Below you'll find lattice parameter a and bulk modulus for 6 crystals of space group P6_3/mmc that contain arsenic. These are calculated values. I used the unnamed code with PBEsol.

| crystal | a (Å) | bulk modulus (GPa) |
|---|---|---|
| Hf2AsP | 3.68 | 146.83 |
| SrIrAs | 4.15 | 89.71 |
| Ba2Mn2As2O | 4.43 | 54.76 |
| BaAgAs | 4.56 | 52.40 |
| CeNiAs | 4.04 | 115.61 |
| SrRhAs | 4.16 | 81.14 |

For lattice parameter a, BaAgAs is at the top with 4.56 Å. Hf2AsP is at the bottom with 3.68 Å. There's no exception in this table. The ranking by bulk modulus is the ranking by lattice parameter a in reverse.